Films that contain nickel compared by density of states near the Fermi level, net spin moment per atom and work function

The table lists the density of states near the Fermi level, net spin moment per atom and work function of 16 films that contain nickel, calculated with PBEsol in SIESTA 5.4.2. The calculations used crystal structures relaxed with PBE.

| crystal | crystal structure | film | DOS within 0.2 eV of the Fermi level (states/eV per atom) | net moment per atom (μB) | work function (eV) |
|---|---|---|---|---|---|
| NiPd(11-20) | R-3m | 8.1 Å | 1.76 | 0.5 | 4.5 |
| Ni3Pt(100) | C2/m | 12.7 Å | 1.72 | 0.6 | 5.3 |
| CoNiSi(110) | half-Heusler | 3.8 Å | 1.65 | 0.5 | 4.2 |
| VNi2(010) | Immm | 3.6 Å | 1.54 | 0.6 | 4.2 |
| Fe2NiRu(110) | P4/mmm | 8.4 Å | 1.41 | 1.7 | 4.6 |
| Ni3Pt2Si(110) | – | 12 Å, Si at the surface | 1.19 | 0.2 | 4.4 |
| Fe4Ni(010) | Fmmm | 4.0 Å | 1.16 | 2.3 | 4.5 |
| CoNiCu(110) | I4mm | 7.1 Å | 1.14 | 0.8 | 4.6 |
| Fe3Ni2(100) | C2/m | 5.8 Å | 1.12 | 1.9 | 4.4 |
| CoNi2Cu3(110) | Pmmm | 6.2 Å | 0.97 | 0.5 | 5.0 |
| CoNi3B2(110) | Fmm2 | 7.3 Å | 0.94 | 0.2 | 4.6 |
| MnFeNi2(110) | P4/mmm | 7.4 Å | 0.86 | 2.0 | 4.1 |
| Al2CoNi(110) | P4/mmm | 4.1 Å | 0.82 | 0.0 | 4.7 |
| MnInNi2(110) | Heusler | 6.4 Å | 0.74 | 1.1 | 4.4 |
| Fe3Co2Ni(110) | P4/mmm | 8.1 Å | 0.71 | 2.1 | 4.7 |
| MnNiSb(110) | half-Heusler | 4.2 Å | 0.68 | 1.3 | 4.2 |

A clear trend of the net spin moment per atom with the density of states near the Fermi level is not found for these crystals.